Below are calculated values of mean nearest-neighbour distance and Fermi velocity for 9 crystals of space group P-6m2. The calculations used PBE in VASP.

```
crystal	mean nearest-neighbour distance (Å)	mean Fermi velocity (×10⁵ m/s)
AlCo2Ni	2.478	1.920
NiRu2Mo	2.614	2.846
Co2PI	2.419	2.928
NbCrC2	2.119	2.963
LiHfGa	2.671	3.608
MnZn3	2.652	4.103
Mo2SbP	2.540	4.537
Ru3Mo	2.682	4.642
HfWC2	2.153	7.021
```

Knowing the Fermi velocity of a crystal in this table says little about its mean nearest-neighbour distance. Of all entries, HfWC2 shows the highest Fermi velocity (7.021 ×10⁵ m/s). The lowest Fermi velocity belongs to AlCo2Ni (1.920 ×10⁵ m/s).